## Calculated median optical transition energies for crystals of three elements

For 8 crystals of three elements, the median optical transition energies were calculated with HSE06+BSE using VASP 6.6.1. The values are given below. All structures were relaxed with HSE06 before these calculations were carried out. The mean atomic mass in the table is not a result of the calculations but follows directly from the formula.

```
crystal                    mean atomic mass (u)  median optical transition energy (eV)
KTaO3 (cubic perovskite)                     54                                  6.163
Mg2ZnAs2 (P3m1)                              53                                  3.501
Ba3SnO4 (Amm2)                               74                                  6.180
SiSn6O8 (F-43m)                              58                                  5.005
PbTiO3 (P4mm)                                61                                  6.364
B2AsP (P-4m2)                                32                                  5.959
CaTiO3 (cubic perovskite)                    27                                  6.047
Mg4SeO3 (Pm-3m)                              28                                  7.607
```

In this set of crystals, mean atomic mass and median optical transition energy do not appear to be related in any clear way.